Data set on crystals of space group P3m1 that contain sulfur: band gaps

In the table, 12 crystals of space group P3m1 that contain sulfur are listed together with their band gaps, obtained from PBE0@PBE calculations performed in GPAW. Prior to these calculations, the structures had been relaxed using PBEsol. Mean atomic masses were derived from the formulas and are not outputs of the calculations.

| crystal | band gap (eV) | mean atomic mass (u) |
|---|---|---|
| Mg3CdS4 | 4.003 | 39.2 |
| Mg2SeS | 4.522 | 39.9 |
| Zn3BeS4 | 4.650 | 41.7 |
| ZnS | 4.155 | 48.7 |
| MgCd2S3 | 3.283 | 57.6 |
| Zn3CdSeS3 | 3.222 | 60.5 |
| ZnCd2S3 | 2.966 | 64.4 |
| MgZnHgS3 | 2.636 | 64.4 |
| Zn3HgS4 | 2.663 | 65.6 |
| Zn2Cd2SeS3 | 2.948 | 66.3 |
| Zn3TeSeS | 2.050 | 72.5 |
| Cd5HgSe4S2 | 1.692 | 95.2 |

The smallest band gap was calculated for Cd5HgSe4S2, 1.692 eV, whereas Zn3BeS4 reaches the largest band gap in the set, 4.650 eV. An inverse relation between band gap and mean atomic mass is observed: a larger band gap mostly goes with a lower mean atomic mass. Compare Zn3BeS4 and Mg3CdS4: the band gap is larger for Zn3BeS4 (4.650 eV against 4.003 eV), whereas the mean atomic mass of Zn3BeS4 is higher (41.7 u against 39.2 u). This does not follow the tendency. For the subset of 3 crystals that contain mercury, the average band gap amounts to 2.330 eV, whereas the other crystals average 3.533 eV.